Change in volume per atom and distance to the site's neighbours for a set of point defects in crystals that contain chlorine

Below are the change in volume per atom and distance to the site's neighbours of 7 point defects in crystals that contain chlorine. The values come from PBE calculations done in VASP, not from measurement.

```
crystal    crystal structure                                         defect  change in volume (%)  mean distance to neighbours (Å)
Na6MnCl8               Fm-3m                                       8.33% Mg                 -1.96                           2.5786
Cs2GeCl6               Fm-3m                     Zr-doped, cell of 36 atoms                  1.12                           2.4860
Y4AsClO4                P2/m                                        12.5% N                  1.19                           2.2477
RbCl                    R-3m  25% Ba, +1% biaxial strain in the (111) plane                 -0.48                           3.4713
Rb3Mn2Cl7             I4/mmm                                        14.3% O                 -7.93                           1.8444
CaHCl               P6_3/mmc                     Se-doped, cell of 24 atoms                  0.64                           3.0193
K2WCl6                 Fm-3m                     Tl-doped, cell of 36 atoms                  0.28                           3.5429
```

Of all entries, Y4AsClO4 with 12.5% N has the largest change in volume per atom (1.19 %), while Rb3Mn2Cl7 with 14.3% O has the smallest (-7.93 %). The distance to the site's neighbours does not follow the change in volume per atom in any clear way in this set.